Formation energy, density and elastic constant C44 calculated for crystals that contain copper

UPET calculations at the PET-OMat-S level were carried out for 12 crystals that contain copper, and the resulting formation energy, density and elastic constant C44 are tabulated below.

```
crystal      structure  formation energy (eV/atom)  density (g/cm³)  C44 (GPa)
Mg4Cu4Se3S5        R3m                       −0.68             3.61        2.8
Al6NiCu          P-6m2                       −0.13             3.88       16.9
Mg2Cu4Te3S3       P3m1                       −0.47             4.65        7.9
CuSbS2            R-3m                       −0.10             5.45       12.1
Al4Ni2CuAg      P4/mmm                       −0.35             6.18       81.3
MnCuTeSe           R3m                       −0.15             6.74       22.2
CuAuI2             R3m                       −0.13             6.84       10.3
V3Cu             Pm-3n                        0.04             6.91       50.9
InCuSn2          P-3m1                        0.02             7.06       17.4
Al2Ni3Cu3        P-4m2                       −0.35             7.44      102.9
CoNi2Cu           R-3m                        0.01             9.04       67.2
CuIr              R-3m                        0.09            15.79       65.1
```

The elastic constant C44 ranges from 2.8 GPa for Mg4Cu4Se3S5 to 102.9 GPa for Al2Ni3Cu3. Where the density is higher, the elastic constant C44 is, as a rule, higher too. This tendency is not followed by InCuSn2 and Al4Ni2CuAg. Although InCuSn2 has the higher density (7.06 g/cm³ against 6.18 g/cm³), its elastic constant C44 is lower (17.4 GPa against 81.3 GPa). The mean elastic constant C44 amounts to 67.1 GPa among the 4 crystals that contain nickel and to 23.6 GPa among the rest.